# Lattice parameter a, density and band gap in crystals of space group P-42_1m that contain sulfur

Here are 10 crystals of space group P-42_1m that contain sulfur, each with its lattice parameter a, density and band gap as calculated by PBEsol. The calculations were run in VASP.

```
crystal	a (Å)	density (g/cm³)	band gap (eV)
HfAg4Se2S2	6.06	6.6	0.9
Ag4GeSe2S2	6.14	6.4	0.0
Ag4SnSe2S2	6.08	6.4	0.0
TiAg4Se2S2	5.98	5.8	1.1
BaTe2S	7.47	5.6	0.0
BaTeS2	7.21	5.4	1.3
Zn2Cd2TeSeS2	5.81	5.2	0.8
Li2GePbS4	5.79	4.0	0.0
BeS3	6.07	2.3	1.8
MgS3	6.64	2.2	1.7
```

In this table, the band gap and the lattice parameter a show no clear relation to each other. If we separate the 3 crystals that contain tellurium from the rest, the mean lattice parameter a comes to 6.83 Å for that group and 6.11 Å for the others. The lattice parameter a ranges from 5.79 Å for Li2GePbS4 up to 7.47 Å for BaTe2S.